The following table gives calculated values for the Fermi velocity and minimum optical phonon frequency of 10 crystals that contain ruthenium. All values come from PBEsol calculations performed in Quantum ESPRESSO.

```
crystal     structure  mean Fermi velocity (×10⁵ m/s)  min. optical phonon at Γ (cm⁻¹)
NiRuSi2        P4/mmm                            4.78                           127.66
RuMoSi   half-Heusler                            3.65                           230.07
IrRu2       CdI2 type                            6.05                           109.81
RhRu3           P-6m2                            5.55                           129.62
CoNiRu2          Pmmm                            3.62                           134.62
RuWMo2        Heusler                            3.77                           -56.05
TaRuCN           P3m1                            3.10                           120.29
TiGaRu2        P4/mmm                            3.95                           121.45
RuMo             R-3m                            5.75                           114.03
IrRu           P4/mmm                            7.08                           158.28
```

No clear relation between the minimum optical phonon frequency and the Fermi velocity appears in this table. Among the crystals in the table, IrRu has the highest Fermi velocity, at 7.08 ×10⁵ m/s, while TaRuCN has the lowest, at 3.10 ×10⁵ m/s.

In the table of phonon frequencies, a negative value denotes an imaginary frequency, which indicates that the structure is not stable in the form given.